# Distance to the site's neighbours, substitution energy and change in volume per atom of point defects in crystals that contain sulfur

The following table covers 8 point defects in crystals that contain sulfur and gives their distance to the site's neighbours, substitution energy and change in volume per atom as calculated with WC in SIESTA 5.4.2.

| crystal | crystal structure | defect | mean distance to neighbours (Å) | substitution energy (eV) | change in volume (%) |
|---|---|---|---|---|---|
| PtS | P4_2/mmc | Bi-doped, cell of 32 atoms | 2.69 | 1.03 | 3.3 |
| Mg3ZnS4 | Pm-3m | Ag-doped, cell of 32 atoms | 2.69 | 1.36 | 0.8 |
| VAg3Se3S | R3m | Cl-doped, cell of 32 atoms | 2.63 | 0.08 | 2.1 |
| Zn4Cd2SeS5 | P3m1 | Ag-doped, cell of 36 atoms | 2.55 | 1.30 | −0.9 |
| ZnCd2HgSe3S | Pm | As-doped, cell of 32 atoms | 2.52 | 1.53 | −0.6 |
| Li2ZnSnS4 | I-4 | Ga-doped, cell of 32 atoms | 2.30 | 0.64 | −1.7 |
| Zn4SeS3 | P3m1 | P-doped, cell of 32 atoms | 2.30 | 2.47 | 0.0 |
| Zn2CdS3 | P3m1 | Cu-doped, cell of 24 atoms | 2.26 | 1.12 | −3.2 |

In general, where the change in volume per atom is larger, the distance to the site's neighbours is larger too. The trend fails for P-doped Zn4SeS3 against Ag-doped Zn4Cd2SeS5: P-doped Zn4SeS3 leads in change in volume per atom (0.0 % against −0.9 %), but its distance to the site's neighbours is smaller (2.30 Å against 2.55 Å).

The defects carry no charge. Their energies assume that atoms are exchanged with the pure elements.